# Table of net spin moment per atom and density of states near the Fermi level for films that contain copper

The table lists the net spin moment per atom and density of states near the Fermi level of 7 films that contain copper, calculated with LDA in SIESTA. Relaxation of the crystal structures had been done with PBE before the present calculations.

| crystal | crystal structure | film | net moment per atom (μB) | DOS within 0.2 eV of the Fermi level (states/eV per atom) |
|---|---|---|---|---|
| Fe6CoCu(010) | – | 8 Å, Cu at the surface | 2.1 | 0.95 |
| MnZn2Cu(110) | P4/mmm | 3.8 Å | 0.9 | 0.67 |
| CoNi2Cu(110) | P4mm | 7.1 Å | 0.7 | 1.45 |
| Ni2Cu(11-20) | CdI2 type | 3.8 Å | 0.4 | 1.68 |
| VCoCu(100) | I4mm | 7.5 Å | 0.2 | 1.28 |
| Ni2CuIr(110) | Pmmm | 6.4 Å | 0.2 | 1.71 |
| Al2CoCu(110) | P4/mmm | 8.2 Å | 0.0 | 0.58 |

With 2.1 μB, Fe6CoCu(010) has the largest net spin moment per atom of all, while the net spin moment per atom of Al2CoCu(110), 0.0 μB, is the smallest in the table. Between net spin moment per atom and density of states near the Fermi level, the values in the table reveal no clear connection.